This table holds calculated mean nearest-neighbour distance and surface energy for 8 films that contain zinc. The calculations used PET-OMat-S and were run in UPET 0.3.1.

```
crystal          crystal structure    film  mean nearest-neighbour distance (Å)  surface energy (J/m²)
ZnFeTe2(11-20)               P-3m1   4.2 Å                                 2.65                    0.0
ZnTe(110)              zinc blende  10.9 Å                                 2.64                    0.2
MgZnCd2Te4(010)                 Cm   6.9 Å                                 2.73                    0.2
ZnCdTeSe(11-20)                R3m   6.4 Å                                 2.54                    0.3
Zn5SeS4(11-20)                 R3m   5.7 Å                                 2.31                    0.4
Mg2ZnSe2S(100)              Cmc2_1   6.2 Å                                 2.46                    0.5
ZnSiAsP(010)                    Cc  11.6 Å                                 2.32                    0.7
Zn2Cu5(11-20)                 R-3m   3.9 Å                                 2.49                    1.4
```

Where the mean nearest-neighbour distance is larger, the surface energy is mostly lower. Zn2Cu5(11-20) does not follow this: its mean nearest-neighbour distance is larger than that of Zn5SeS4(11-20) (2.49 Å against 2.31 Å), yet its surface energy is higher (1.4 J/m² against 0.4 J/m²). Of the crystals in the table, Zn2Cu5(11-20) has the highest surface energy, at 1.4 J/m², and ZnFeTe2(11-20) has the lowest surface energy, at 0.0 J/m².